Here are 9 point defects in crystals that contain germanium with their defect formation energy, outward shift of the neighbours and maximum shift of a host atom, calculated with PET-OMAD-S using UPET 0.3.1.

| crystal | crystal structure | defect | defect formation energy (eV) | mean outward shift of neighbours (Å) | max. shift of a host atom (Å) |
|---|---|---|---|---|---|
| GeSn | zinc blende | Sn vacancy, cell of 31 atoms | 2.3 | -0.636 | 0.636 |
| Si2GeC | R3m | Ge vacancy, cell of 27 atoms | -0.8 | -0.368 | 0.508 |
| Si5GeC6 | P3m1 | C-on-Ge antisite, cell of 48 atoms | 2.1 | -0.267 | 0.301 |
| W5Ge3 | P6_3/mcm | W vacancy (8-fold site), cell of 31 atoms | -0.8 | -0.138 | 0.163 |
| SiGe4Sn | Cm | Ge-on-Sn antisite (next to 2 Ge and 2 Si), cell of 36 atoms | -0.1 | -0.132 | 0.139 |
| HfGe2 | Cmcm | Hf vacancy, cell of 29 atoms | 2.5 | -0.093 | 0.175 |
| LaCuAuGe2 | I-4m2 | Cu vacancy, cell of 24 atoms | 0.4 | -0.038 | 0.043 |
| Si9Ge | R3m | Ge-on-Si antisite (site 2 of 9), cell of 30 atoms | 0.0 | 0.035 | 0.036 |
| LaRhGe3 | Fmm2 | Ge vacancy (4-fold site), +1.2% biaxial strain in the (110) plane, cell of 24 atoms | 1.7 | 0.065 | 0.143 |

On the whole, the maximum shift of a host atom falls as the outward shift of the neighbours rises in this table. The Ge vacancy in LaRhGe3 and the Cu vacancy in LaCuAuGe2 go the other way. The outward shift of the neighbours is 0.065 Å for the Ge vacancy in LaRhGe3 and -0.038 Å for the Cu vacancy in LaCuAuGe2, so larger for the Ge vacancy in LaRhGe3, but the maximum shift of a host atom of the Ge vacancy in LaRhGe3 is larger, 0.143 Å against 0.043 Å. Looking at outward shift of the neighbours, the Ge vacancy in LaRhGe3 comes out highest at 0.065 Å and the Sn vacancy in GeSn lowest at -0.636 Å. All defects here are neutral. Their energies refer to atoms exchanged with the pure elements.